## Table of density of states near the Fermi level and net spin moment per atom for films with (111) faces

Calculated values of density of states near the Fermi level and net spin moment per atom are given for 9 films with (111) faces. All calculations were carried out in GPAW 26.7.0 at the LDA level. The geometries are those obtained from an earlier relaxation with PBEsol.

```
crystal        crystal structure                     film  DOS within 0.2 eV of the Fermi level (states/eV per atom)  net moment per atom (μB)
Ni2Pd3(111)                    –  11 Å, Ni at the surface                                                       2.02                     0.495
Ni(111)                      fcc                   18.0 Å                                                       1.75                     0.621
Co2Pd3(111)                    –  11 Å, Co at the surface                                                       1.27                     0.979
Co(111)                      fcc                   18.0 Å                                                       1.11                     1.587
FeCo3(111)            Cu3Au type                    4.0 Å                                                       1.03                     1.884
Mo3S2O4(111)                   –    8 Å, S at the surface                                                       0.72                     0.184
Mo3Se2O4(111)                  –   8 Å, Se at the surface                                                       0.60                     0.192
MnBe3(111)            Cu3Au type                   11.2 Å                                                       0.55                     0.070
VCo2Si3(111)                   –   12 Å, V at the surface                                                       0.45                     0.000
```

Of all entries, Ni2Pd3(111) has the highest density of states near the Fermi level, at 2.02 states/eV per atom, and VCo2Si3(111) the lowest, at 0.45 states/eV per atom. The net spin moment per atom and the density of states near the Fermi level largely increase together: the higher the density of states near the Fermi level, the larger the net spin moment per atom in most cases. One deviation is found for Ni2Pd3(111) and FeCo3(111). The density of states near the Fermi level is 2.02 states/eV per atom for Ni2Pd3(111) and 1.03 states/eV per atom for FeCo3(111), while the net spin moment per atom is 0.495 μB and 1.884 μB, so the net spin moment per atom of Ni2Pd3(111) is smaller despite its higher density of states near the Fermi level.